### Notes on crystals of four elements: mean nearest-neighbour distance, formation energy and density

This table gives the mean nearest-neighbour distance, formation energy and density of 11 crystals of four elements. The values are results of calculations with AM05 in VASP. The mean atomic mass is not a result of the calculations. It follows directly from the formula.

```
crystal       structure  mean nearest-neighbour distance (Å)  formation energy (eV/atom)  mean atomic mass (u)  density (g/cm³)
CaZnPI              R3m                                2.695                       −0.92                 65.83              3.9
BaPbPBr            Pmm2                                2.896                       −0.78                113.85              4.3
HfTi2WSi4            Pm                                2.476                       −0.66                 71.30              8.0
TaWMo2Si8         I-4m2                                2.612                       −0.59                 65.11              8.0
Ti2Mo2Si5Ge3       Amm2                                2.621                       −0.48                 53.83              6.4
Al4CdAs4Te          R3m                                2.502                       −0.34                 64.76              4.3
Al2InSb2As         P3m1                                2.634                       −0.11                 81.20              4.6
TaGaNi3Cu3         Pmmm                                2.484                       −0.08                 77.17             10.7
Fe3CoNiPt          P4mm                                2.472                       −0.04                 80.04             11.3
CoNiPtRu3          P4mm                                2.546                        0.15                102.65             13.6
MnCoAgGe          F-43m                                2.593                        0.20                 73.59              9.1
```

Among these crystals, the density of CoNiPtRu3 is highest, namely 13.6 g/cm³. That of CaZnPI is lowest, namely 3.9 g/cm³. On the whole, the density is higher where the formation energy is higher. This is a tendency, not a law. Compare Al4CdAs4Te and HfTi2WSi4. The formation energy of Al4CdAs4Te is higher, at −0.34 eV/atom against −0.66 eV/atom. Yet its density is lower: 4.3 g/cm³ against 8.0 g/cm³. The same holds for Al2InSb2As and TaWMo2Si8. The formation energy of Al2InSb2As is −0.11 eV/atom, and that of TaWMo2Si8 is −0.59 eV/atom. Thus Al2InSb2As has the higher formation energy. Its density of 4.6 g/cm³ is nevertheless lower than the 8.0 g/cm³ of TaWMo2Si8. We may divide the table into two groups. The 3 crystals that contain nickel have a mean density of 11.9 g/cm³. The others have one of 6.1 g/cm³.